### Calculated degree of spin polarisation near the Fermi level, density of states near the Fermi level and maximum atomic spin moment for crystals that contain chromium

For 9 crystals that contain chromium I calculated the degree of spin polarisation near the Fermi level, density of states near the Fermi level and maximum atomic spin moment with PW91, using GPAW 26.7.0, and collected the results in the table below. Before these calculations, the structures had been relaxed with a different method, PBEsol. The mean atomic mass is listed for reference. It is fixed by the composition, not computed.

```
crystal            degree of spin polarisation (%)  DOS within 0.2 eV of the Fermi level (states/eV per atom)  max. spin moment of an atom (μB)  mean atomic mass (u)
NbCrO4 (Cmmm)                                   85                                                        0.2                              2.58                  34.8
MnCrO4 (Cmmm)                                   71                                                        0.3                              2.41                  28.5
CrCoTeSe (P3m1)                                 28                                                        0.4                              3.05                  79.4
Zn2CrFe (P4/mmm)                                31                                                        0.7                              2.68                  59.7
ZrCrN2 (P4/mmm)                                 15                                                        0.3                              2.57                  42.8
CaCr2AsP (I4mm)                                 30                                                        0.9                              1.21                  50.0
CrFeRh4Ge2 (R-3m)                               16                                                        0.9                              2.97                  83.1
CrCuTeSe (P3m1)                                 67                                                        0.2                              2.84                  80.5
CrFeIr4Ge2 (R-3m)                                3                                                        0.9                              2.91                 127.7
```

The maximum atomic spin moment ranges from 1.21 μB for CaCr2AsP up to 3.05 μB for CrCoTeSe. As a rough rule, crystals with a higher mean atomic mass here also tend to have a larger maximum atomic spin moment, though not in every case. CaCr2AsP and NbCrO4 go against the trend. The mean atomic mass is higher for CaCr2AsP (50.0 u versus 34.8 u), but the maximum atomic spin moment of CaCr2AsP (1.21 μB) is smaller than that of NbCrO4 (2.58 μB).